We calculate the band gaps of 15 crystals that contain indium with HSE06 in VASP and collect the values in the table below. We take the crystal structures from an earlier relaxation with PBEsol. The mean atomic mass does not come from the calculations. It follows from the formula.

| crystal | mean atomic mass (u) | band gap (eV) |
|---|---|---|
| AlInAsN3 (P2_1) | 43.1 | 2.13 |
| GaInP2 (P-4m2) | 61.6 | 1.85 |
| Sc2InN3 (I-4m2) | 41.1 | 3.02 |
| AlIn5N6 (P-4m2) | 57.1 | 0.98 |
| InBSbP (Pmm2) | 69.6 | 0.00 |
| CsInP2S6 (Imm2) | 50.2 | 2.08 |
| AlInCdSe4 (I-4) | 81.4 | 2.40 |
| GaInBi2 (P3m1) | 150.6 | 0.00 |
| YSc2In3N6 (Cm) | 50.6 | 2.16 |
| Al2GaInSbAs3 (P2_1) | 73.1 | 1.42 |
| Ga2In2As3P (Pmm2) | 78.1 | 0.99 |
| Al3In2As4P (Imm2) | 64.1 | 1.93 |
| YSc2InN4 (P4mm) | 43.7 | 1.42 |
| InSi2SbO8 (I-4m2) | 35.1 | 2.89 |
| InAlN2 (R-3m) | 42.5 | 3.17 |

Averaged over the 4 crystals that contain gallium, the band gap is 1.06 eV. The remaining crystals average 2.02 eV. The table shows a tendency for the band gap to decrease as the mean atomic mass increases. Compare AlInCdSe4 with YSc2InN4: AlInCdSe4 has the higher mean atomic mass (81.4 u versus 43.7 u) but the larger band gap (2.40 eV versus 1.42 eV). The calculations do not establish that all of these crystals can be made. Some of them are purely theoretical.